# Mean nearest-neighbour distance and band gap of films that contain sulfur

The 6 films that contain sulfur in the table are listed with their mean nearest-neighbour distance and band gap. These were obtained from calculations with PBE in Quantum ESPRESSO.

| crystal | crystal structure | film | mean nearest-neighbour distance (Å) | band gap (eV) |
|---|---|---|---|---|
| Zn5Se3S2(100) | I-4m2 | 8.0 Å | 2.3592 | 1.967 |
| CdZnS2(10-10) | P6_3mc | 6.9 Å | 2.3392 | 1.476 |
| InCuSeS(11-20) | R3m | 4.0 Å | 2.3605 | 1.389 |
| Zn5TeS4(100) | I-4m2 | 6.0 Å | 2.3431 | 1.341 |
| Cd3Te2S(100) | I-4m2 | 6.8 Å | 2.6837 | 1.179 |
| Hg5Te2Se2S(11-20) | R3m | 4.5 Å | 2.6298 | 1.163 |

Highest value of mean nearest-neighbour distance: Cd3Te2S(100), 2.6837 Å. Lowest value: CdZnS2(10-10), 2.3392 Å. Crystals with a larger band gap mostly have a smaller mean nearest-neighbour distance. An exception: Zn5Se3S2(100), with a larger band gap than CdZnS2(10-10) (1.967 eV against 1.476 eV), has a mean nearest-neighbour distance of 2.3592 Å, which is larger than the 2.3392 Å of CdZnS2(10-10).